Exercise: comparing density of states near the Fermi level, change in volume per atom, distance to the site's neighbours and maximum atomic spin moment across cadmium-doped crystals

Here we look at 7 cadmium-doped crystals. Their density of states near the Fermi level, change in volume per atom, distance to the site's neighbours and maximum atomic spin moment were calculated with PBEsol, using the unnamed plane-wave code, and are collected in the table.

\begin{tabular}{lrrrrrr}
\hline
crystal & crystal structure & defect & DOS within 0.4 eV of the Fermi level (states/eV per atom) & change in volume (\%) & mean distance to neighbours (Å) & max. spin moment of an atom (μB) \\
\hline
AlNi7 & Fm-3m & Cd-doped, cell of 32 atoms & 1.30 & 1.65 & 2.541 & 0.47 \\
Ni & fcc & Cd-doped, cell of 27 atoms & 1.49 & 2.80 & 2.528 & 0.69 \\
AlFe & CsCl type & Cd-doped, cell of 32 atoms & 1.15 & 1.79 & 2.530 & 0.87 \\
Co & fcc & Cd-doped, cell of 27 atoms & 1.06 & 2.67 & 2.559 & 1.71 \\
FeBi2 & I4/mcm & Cd-doped, cell of 24 atoms & 0.89 & -1.49 & 3.307 & 2.46 \\
GaFeCo2 & Heusler & Cd-doped, cell of 32 atoms & 0.50 & 1.38 & 2.529 & 2.78 \\
MnCuO2 & C2/m & Cd-doped, cell of 36 atoms & 0.29 & 1.39 & 2.215 & 3.23 \\
\hline
\end{tabular}

Crystals with a larger change in volume per atom mostly have a higher density of states near the Fermi level as well. Not every pair follows this. Although Cd-doped Co has a larger change in volume per atom than Cd-doped AlNi7 (2.67 % against 1.65 %), its density of states near the Fermi level is lower (1.06 states/eV per atom against 1.30 states/eV per atom). If we separate the 3 crystals that contain iron from the rest, the mean change in volume per atom is 0.56 % for the first group and 2.13 % for the second. Of the crystals in the table, Cd-doped Ni has the largest change in volume per atom, 2.80 %, and Cd-doped FeBi2 the smallest, -1.49 %.